For 10 point defects in crystals that contain zirconium, the table shows the maximum shift of a host atom and defect formation energy. These were obtained from PET-OMat-S+D3(BJ) calculations in UPET.

| crystal | crystal structure | defect | max. shift of a host atom (Å) | defect formation energy (eV) |
|---|---|---|---|---|
| ZrCdSb2 | P3m1 | Sb interstitial, cell of 37 atoms | 0.43 | 0.22 |
| ZrPtSi | half-Heusler | Cu interstitial, cell of 25 atoms | 0.07 | 1.10 |
| ZrCoBi | half-Heusler | Bi-on-Zr antisite, cell of 48 atoms | 0.08 | 2.71 |
| ZrSn2S6 | C2/m | Sn vacancy, cell of 26 atoms | 1.26 | 3.18 |
| ZrHf3Se3S5 | Pm | S vacancy (site 4 of 5), cell of 35 atoms | 0.37 | 3.32 |
| ZrO2 | Pbcn | Zr interstitial, cell of 25 atoms | 0.22 | 3.36 |
| Zr2SeS3 | P-3m1 | Zr vacancy (site 2 of 3), cell of 35 atoms | 1.08 | 7.03 |
| ZrHf3Se8 | P-3m1 | Hf vacancy (site 2 of 2), cell of 35 atoms | 0.12 | 7.14 |
| ZrNCl | R-3m | Zr vacancy, cell of 23 atoms | 0.12 | 12.46 |
| ZrZnO3 | R3c | Zr vacancy, cell of 39 atoms | 0.51 | 15.75 |

For these crystals, the defect formation energy and the maximum shift of a host atom appear unrelated. The maximum shift of a host atom of the Sn vacancy in ZrSn2S6 is 1.26 Å, the largest in the table. The maximum shift of a host atom of the Cu interstitial in ZrPtSi is 0.07 Å, the smallest. The defect formation energy is almost equal for the Zr vacancy in Zr2SeS3 (7.03 eV) and the Hf vacancy in ZrHf3Se8 (7.14 eV). The maximum shift of a host atom, however, is 1.08 Å for the Zr vacancy in Zr2SeS3 and 0.12 Å for the Hf vacancy in ZrHf3Se8. The maximum shift of a host atom averages 0.90 Å over the 3 crystals that contain sulfur. Over the rest it averages 0.22 Å. All defects here carry no charge. The energies refer to exchange of atoms with the pure elements.